# Computed density, Debye temperature and mean nearest-neighbour distance of crystals of four elements

For 6 crystals of four elements, the density, Debye temperature and mean nearest-neighbour distance given below were calculated with PBEsol+D3(BJ)-ATM using the unnamed code.

```
crystal	structure	density (g/cm³)	elastic Debye temperature (K)	mean nearest-neighbour distance (Å)
Ga3InSbP3	R3m	4.916	330	2.42
AlGaIn2O6	P-6m2	6.320	545	1.95
KLaHf2O6	P4/mmm	7.766	491	2.19
GaIn3SbP3	R3m	5.145	277	2.47
AlGaIn2S6	P-6m2	4.267	327	2.41
Ga2In2SbP3	Cmm2	5.043	300	2.44
```

The Debye temperature is highest for AlGaIn2O6, with 545 K, and lowest for GaIn3SbP3, with 277 K. A higher Debye temperature tends to go with a smaller mean nearest-neighbour distance, although not in every case. One departure from the trend concerns Ga3InSbP3 and AlGaIn2S6. The Debye temperature is 330 K for Ga3InSbP3 and 327 K for AlGaIn2S6, while the mean nearest-neighbour distance is 2.42 Å and 2.41 Å respectively, so the mean nearest-neighbour distance of Ga3InSbP3 is larger. The 3 crystals that contain phosphorus have a mean Debye temperature of 302 K. For the others, the mean is 454 K.

These calculations do not show whether every crystal listed can actually be made. Some are known only on paper.